The table lists the bulk modulus, Young's modulus, volume per atom and maximum zone-centre phonon frequency without LO shift of 12 crystals of space group C2/m that contain silicon, calculated with PET-OMat-S in UPET 0.3.1.

| crystal | bulk modulus (GPa) | Young's modulus (GPa) | volume per atom (Å³) | max. phonon at Γ, no LO shift (cm⁻¹) |
|---|---|---|---|---|
| NbW2Si6 | 198.29 | 360 | 14.049 | 413.3 |
| Zr2Si3Pb | 103.56 | 148 | 18.981 | 374.6 |
| Ni3RuSi8 | 158.06 | 113 | 13.776 | 386.6 |
| Si5Pb | 68.16 | 100 | 23.325 | 482.8 |
| SiSnC | 103.65 | 166 | 17.432 | 946.1 |
| W3MoSi8 | 211.73 | 381 | 13.652 | 429.7 |
| TaW2Si6 | 201.64 | 362 | 14.026 | 407.3 |
| CaHfMn4Si4 | 134.38 | 177 | 15.030 | 443.1 |
| W3Mo2Si10 | 210.04 | 383 | 13.633 | 428.7 |
| Co3PtSi8 | 158.83 | 135 | 13.648 | 389.1 |
| VW2Si6 | 198.30 | 359 | 13.432 | 420.4 |
| Co3IrSi8 | 162.94 | 152 | 13.616 | 374.6 |

The Young's modulus ranges from 100 GPa for Si5Pb to 383 GPa for W3Mo2Si10. On the whole, the bulk modulus is higher where the Young's modulus is higher. SiSnC and Co3PtSi8 go against this: SiSnC has the higher Young's modulus (166 GPa against 135 GPa), yet its bulk modulus is lower (103.65 GPa against 158.83 GPa). Zr2Si3Pb and Ni3RuSi8 are a further exception. Zr2Si3Pb has the higher Young's modulus (148 GPa against 113 GPa), yet its bulk modulus of 103.56 GPa is lower than that of Ni3RuSi8, which is 158.06 GPa.